**Band gap, maximum zone-centre phonon frequency without LO shift and minimum optical phonon frequency of crystals of space group P-3m1**

We have now calculated the band gap, maximum zone-centre phonon frequency without LO shift and minimum optical phonon frequency for 16 crystals of space group P-3m1, using vdW-DF-C09 in SIESTA, and the results are collected in the table.

```
crystal     band gap (eV)  max. phonon at Γ, no LO shift (cm⁻¹)  min. optical phonon at Γ (cm⁻¹)
NiH2O2               0.84                                3456.5                              332
Mg3P2                1.17                                 342.9                              171
Sc2GaN3              0.77                                 648.8                              127
Mg3As2               0.92                                 291.6                              112
NiRuBi2              0.00                                 192.2                              110
CdAg2S2              0.00                                 263.5                               87
ZnNiBi2              0.00                                 221.3                               84
NiAuBi2              0.00                                 166.4                               78
Ag2PbS2              0.30                                 258.9                               61
Mg3Bi2               0.00                                 231.7                               58
MgPb2TeSe2           0.51                                 234.6                               53
Sc2Zn2S5             1.23                                 381.7                               51
ScGaCu2O4            1.02                                 742.2                               43
In2NiPdSn4           0.00                                 198.8                               41
GaInCu2O4            0.39                                 723.2                               37
NbSn3S8              0.00                                 335.0                              -72
```

Averaged over the 3 crystals that contain scandium, the band gap is 1.01 eV. The other crystals average 0.32 eV. On the whole, the maximum zone-centre phonon frequency without LO shift follows the band gap upward, although some crystals may not fit the trend. A case that breaks the pattern is Mg3As2 next to GaInCu2O4. Its band gap is larger, 0.92 eV compared with 0.39 eV, and still its maximum zone-centre phonon frequency without LO shift is lower, 291.6 cm⁻¹ compared with 723.2 cm⁻¹.

The phonon frequencies below follow the usual convention, with imaginary frequencies listed as negative numbers. A structure with any of these is not stable in this form. These calculations don't settle whether each crystal can be made. A few of them exist only on paper so far.